The table lists the electron affinity and mean nearest-neighbour distance of 16 films with (11-20) faces that contain phosphorus. All values were calculated with PBE in VASP.

| crystal | crystal structure | film | electron affinity (eV) | mean nearest-neighbour distance (Å) |
|---|---|---|---|---|
| B3SbP2(11-20) | P3m1 | 8.5 Å | 4.77 | 1.987 |
| AlIn4As3P2(11-20) | R3m | 6.4 Å | 4.51 | 2.549 |
| AlGaSbP(11-20) | R3m | 4.2 Å | 3.71 | 2.403 |
| Al2SbP(11-20) | R3m | 12.4 Å | 4.24 | 2.448 |
| In2AsP(11-20) | P3m1 | 6.4 Å | 4.16 | 2.585 |
| GaIn2As2P(11-20) | P3m1 | 6.3 Å | 4.48 | 2.529 |
| CdSnP2(11-20) | R3m | 4.2 Å | 4.17 | 2.476 |
| Al4GaP5(11-20) | R3m | 3.9 Å | 3.75 | 2.302 |
| Al2Ga3As4P(11-20) | R3m | 4.0 Å | 3.66 | 2.391 |
| Al3SbAsP(11-20) | P3m1 | 6.2 Å | 4.98 | 2.451 |
| SrIn2P2(11-20) | P6_3/mmc | 8.3 Å | 3.21 | 2.628 |
| AlIn2P3(11-20) | P3m1 | 8.2 Å | 3.94 | 2.451 |
| AlInSbP(11-20) | P3m1 | 8.6 Å | 3.91 | 2.483 |
| GaCuPCl(11-20) | R3m | 7.7 Å | 3.62 | 2.242 |
| GaP(11-20) | wurtzite | 9.7 Å | 3.87 | 2.354 |
| AlGa2P3(11-20) | P3m1 | 5.8 Å | 4.99 | 2.358 |

Across the table, the electron affinity does not predict the mean nearest-neighbour distance in any clear way. AlGa2P3(11-20) has the largest electron affinity, at 4.99 eV, and SrIn2P2(11-20) the smallest, at 3.21 eV.